## Calculated onset of strong absorption and extinction coefficient at 589 nm for crystals that contain magnesium

Calculations with r2SCAN (shifted to the HSE06 gap) in VASP 6.6.1 give the onset of strong absorption and extinction coefficient at 589 nm of 8 crystals that contain magnesium. The table collects the results.

| crystal | structure | onset of absorption above 10 per μm (eV) | extinction coefficient at 589 nm |
|---|---|---|---|
| Mg2Ag4GeSnSe8 | C2 | 2.4 | 0.3 |
| MgAg2SnSe4 | I-4 | 2.4 | 0.3 |
| MgAg2GeSe4 | I-4 | 2.5 | 0.3 |
| CsMg4AsN2 | P4/mmm | 3.1 | 0.2 |
| Mg2Si | antifluorite | 2.5 | 0.0 |
| Mg2Zn3TeS4 | R3m | 4.2 | 0.0 |
| MgGeP2 | I-42d | 2.9 | 0.0 |
| MgZnGa2In2O8 | Pm | 4.7 | 0.0 |

On the whole, the onset of strong absorption is lower where the extinction coefficient at 589 nm is higher. This is a tendency, not a law. Not every pair follows this. CsMg4AsN2 has an extinction coefficient at 589 nm of 0.2, and Mg2Si one of 0.0. The onset of strong absorption of CsMg4AsN2 is higher, however, at 3.1 eV compared with 2.5 eV. The 3 crystals that contain selenium have a mean onset of strong absorption of 2.4 eV. For the others, the mean is 3.5 eV.